Table: volume per atom and density of crystals that contain nitrogen

Below are 10 crystals that contain nitrogen. Their volume per atom and density come from calculations with PBE, run in VASP. One column needs no calculation at all. The mean atomic mass comes straight from the chemical formula.

| crystal | volume per atom (Å³) | density (g/cm³) | mean atomic mass (u) |
|---|---|---|---|
| AlIn3Sb2N2 (P-6m2) | 26.7 | 5.0 | 80.37 |
| SiGe2N (P6/mmm) | 17.8 | 4.4 | 46.84 |
| Mg2Si3N (P3m1) | 17.3 | 2.3 | 24.48 |
| Mg2Ge3N (P-4m2) | 16.8 | 4.6 | 46.75 |
| Li3Si2N (Cmmm) | 15.9 | 1.6 | 15.17 |
| Hf2NO (R-3m) | 11.8 | 13.6 | 96.75 |
| Ni2N (P4/mmm) | 11.7 | 6.2 | 43.80 |
| Si4BN3 (P-43m) | 10.4 | 3.3 | 20.65 |
| Fe3N2 (Pm-3m) | 10.4 | 6.3 | 39.11 |
| TaVN2 (P4/mmm) | 10.0 | 10.8 | 64.98 |

- Of all the crystals here, Hf2NO has the highest density, with 13.6 g/cm³. The lowest density is found for Li3Si2N, with 1.6 g/cm³.
- For most crystals here, the density and the mean atomic mass change in the same direction. A higher density usually comes with a higher mean atomic mass.
- The tendency does not hold everywhere. Take Fe3N2 and SiGe2N. The density of Fe3N2 is 6.3 g/cm³ and that of SiGe2N is 4.4 g/cm³, so Fe3N2 has the higher density. Even so, the mean atomic mass of Fe3N2 is lower than that of SiGe2N, 39.11 u compared with 46.84 u.
- The heavier atoms of SiGe2N would, on their own, raise its density. Its volume per atom, however, is 17.8 Å³, while that of Fe3N2 is 10.4 Å³. Density is mass divided by volume, so the larger volume makes SiGe2N the less dense of the two.
- It helps to look at a subset. Among the crystals, 4 contain silicon. Their mean density is 2.9 g/cm³, against 7.8 g/cm³ for the remaining ones.